All the values in the table below come from calculations, not measurements: PET-OMat-S in UPET 0.3.1 was used to work out the mean nearest-neighbour distance and surface energy of 7 films with (0001) faces.

| crystal | crystal structure | film | mean nearest-neighbour distance (Å) | surface energy (J/m²) |
|---|---|---|---|---|
| Pb(0001) | hcp | 11.9 Å | 3.44 | 0.228 |
| Na3Sb(0001) | P6_3/mmc | 9.5 Å | 3.12 | 0.245 |
| Ag(0001) | R-3m | 4.7 Å | 2.93 | 0.701 |
| Lu(0001) | hcp | 21.9 Å | 3.38 | 0.866 |
| Cu(0001) | P6_3/mmc | 14.7 Å | 2.55 | 1.405 |
| WSi2(0001) | P6_422 | 6.6 Å | 2.56 | 1.746 |
| Co3W(0001) | P6_3/mmc | 4.1 Å | 2.39 | 2.542 |

The surface energy ranges from 0.228 J/m² for Pb(0001) up to 2.542 J/m² for Co3W(0001). In most cases, a crystal whose surface energy is higher has a smaller mean nearest-neighbour distance. Compare Lu(0001) with Na3Sb(0001). Although Lu(0001) has the higher surface energy of the two (0.866 J/m² and 0.245 J/m²), its mean nearest-neighbour distance of 3.38 Å is larger than the 3.12 Å of Na3Sb(0001).